# Calculated maximum atomic spin moment and Fermi velocity for crystals of four elements

We calculated the maximum atomic spin moment and Fermi velocity of 10 crystals of four elements with LDA. The runs were done in Quantum ESPRESSO 7.5. The table below collects the results. The crystal structures were relaxed beforehand with PBE. We list the mean atomic mass for reference. It derives from the formula, not from the calculations.

```
crystal	structure	max. spin moment of an atom (μB)	mean Fermi velocity (×10⁵ m/s)	mean atomic mass (u)
MnCoPdPt	P4mm	3.033	2.12	104
MnNiPdPt	Pmmm	3.508	3.03	104
MnFePdPt	P4mm	3.731	2.40	103
MnCoPtRu	P4mm	3.120	2.45	103
MnFeCoPt	P4mm	3.336	2.96	91
MnFeNiPt	P4mm	3.260	1.34	91
RuWCN	Pmm2	0.000	3.03	78
AlFeAsN	P3m1	2.824	2.82	43
NbCrCN	R3m	1.545	2.74	43
AlFePN	P3m1	2.853	2.57	32
```

The maximum atomic spin moment spans from 0.000 μB for RuWCN to 3.731 μB for MnFePdPt. Crystals with a larger maximum atomic spin moment tend to have a higher mean atomic mass. The trend is not strict. MnFeCoPt and MnCoPdPt form an exception. MnFeCoPt leads in maximum atomic spin moment, with 3.336 μB against 3.033 μB. Its mean atomic mass is lower nonetheless, with 91 u against 104 u. The mean maximum atomic spin moment is 1.805 μB over the 4 crystals that contain nitrogen. It is 3.331 μB over the remaining crystals.